We ran LDA calculations in Quantum ESPRESSO for 6 sheets that contain tantalum. The table shows the resulting work function and density of states near the Fermi level. All crystal structures had been relaxed with PBE before these calculations.

| crystal | work function (eV) | DOS within 0.2 eV of the Fermi level (states/eV per atom) |
|---|---|---|
| Ta2PdSe2S4 | 5.8 | 0.14 |
| TaMoS4 | 6.2 | 0.45 |
| TaWSe4 | 5.6 | 0.55 |
| TaMoSe4 | 5.7 | 0.59 |
| TaWTe4 | 5.1 | 0.67 |
| TaMoTe4 | 5.2 | 0.74 |

The work function is largest for TaMoS4, with 6.2 eV, and smallest for TaWTe4, with 5.1 eV. Crystals with a larger work function mostly have a lower density of states near the Fermi level. TaMoS4 is an exception. Its work function is larger than that of Ta2PdSe2S4 (6.2 eV against 5.8 eV), but its density of states near the Fermi level is higher (0.45 states/eV per atom against 0.14 states/eV per atom).